# Exercise: band gap on the k-point mesh, formation energy and maximum atomic spin moment across crystals that contain nickel

In this exercise we work with 15 crystals that contain nickel, whose band gap on the k-point mesh, formation energy and maximum atomic spin moment were computed at the PBE+U level in VASP. A gap below 0.1 eV counts as zero.

| crystal | structure | gap on the k-point mesh (eV) | formation energy (eV/atom) | max. spin moment of an atom (μB) |
|---|---|---|---|---|
| Gd3Ga2Ni6 | Im-3m | 0.0 | -0.497 | 7.0 |
| GdNi3Sn6 | Pmmn | 0.0 | -0.237 | 7.0 |
| Gd6GaNi2 | Immm | 0.0 | -0.295 | 7.0 |
| Ca3NiRhO6 | R-3c | 0.0 | -2.377 | 1.8 |
| Gd2Ga2Ni3 | Pmma | 0.0 | -0.511 | 6.9 |
| Sr2Ni2CuO5 | Cmmm | 0.0 | -1.778 | 0.0 |
| Li2Ni2SbO6 | C222_1 | 0.7 | -1.724 | 1.8 |
| Na2CoNiO3 | C2/c | 1.4 | -1.349 | 2.6 |
| Cs2NiF5 | C2/m | 2.3 | -2.540 | 2.3 |
| Na2Ni2TeO6 | C2/m | 2.5 | -1.670 | 1.8 |
| Na3NiF6 | P2_1/c | 2.6 | -2.622 | 2.3 |
| SrLa2NiO5 | I4/mcm | 3.1 | -3.013 | 1.7 |
| KNa2NiF5 | P4/mbm | 3.1 | -2.572 | 1.8 |
| K3FeNi2F9 | P6_3/mmc | 3.6 | -2.708 | 3.8 |
| Cs2HfNi3F12 | R-3m | 4.7 | -3.042 | 1.8 |

Splitting the table helps. For the 5 crystals that contain fluorine, the mean band gap on the k-point mesh is 3.3 eV, and for the remaining ones it is 0.8 eV. As a rule, though not without exceptions, a higher formation energy goes with a smaller band gap on the k-point mesh in this table.

Against the tendency, Na2CoNiO3 combines a higher formation energy than Ca3NiRhO6 (-1.349 eV/atom against -2.377 eV/atom) with a band gap on the k-point mesh that is larger (1.4 eV against 0.0 eV). Na2Ni2TeO6 and Sr2Ni2CuO5 do not follow the tendency either. Here Na2Ni2TeO6 has the higher formation energy, at -1.670 eV/atom against -1.778 eV/atom for Sr2Ni2CuO5, while its band gap on the k-point mesh is larger, with 2.5 eV against 0.0 eV.